Table of substitution energy and gap between filled and empty levels for point defects in crystals that contain tantalum

This table holds calculated substitution energy and gap between filled and empty levels for 11 point defects in crystals that contain tantalum. The method was r2SCAN, run in the unnamed code.

\begin{tabular}{lrrrr}
\hline
crystal & crystal structure & defect & substitution energy (eV) & gap between filled and empty levels (eV) \\
\hline
LiTaO3 & R3c & Si-doped, cell of 40 atoms & 9.57 & 0.60 \\
Ta2O5 & C2/c & In-doped, cell of 28 atoms & 9.10 & 0.63 \\
MgTa2O6 & P4\_2/mnm & Ag-doped, cell of 36 atoms & 6.97 & 0.00 \\
Lu2TaNbO8 & P2 & N-doped, cell of 24 atoms & 5.32 & 1.25 \\
YTaO4 & P2/c & Ca-doped, cell of 24 atoms & 4.54 & 0.00 \\
Mg2TaN3 & C2/m & Mo-doped, cell of 36 atoms & 3.12 & 0.00 \\
Ta3N5 & Cmcm & V-doped, cell of 48 atoms & 1.65 & 1.37 \\
TaBiO4 & P-1 & Ge-doped, cell of 24 atoms & 1.49 & 1.26 \\
ScTaO4 & C2/c & La-doped, cell of 24 atoms & 0.42 & 4.31 \\
TaP & I4\_1md & S-doped, cell of 36 atoms & -0.11 & 0.00 \\
TaAs & I4\_1md & Nb-doped, cell of 36 atoms & -0.33 & 0.00 \\
\hline
\end{tabular}

Knowing the substitution energy of a crystal in this table says little about its gap between filled and empty levels.

Defect energies refer to exchange of atoms with the pure elements. The defects are neutral.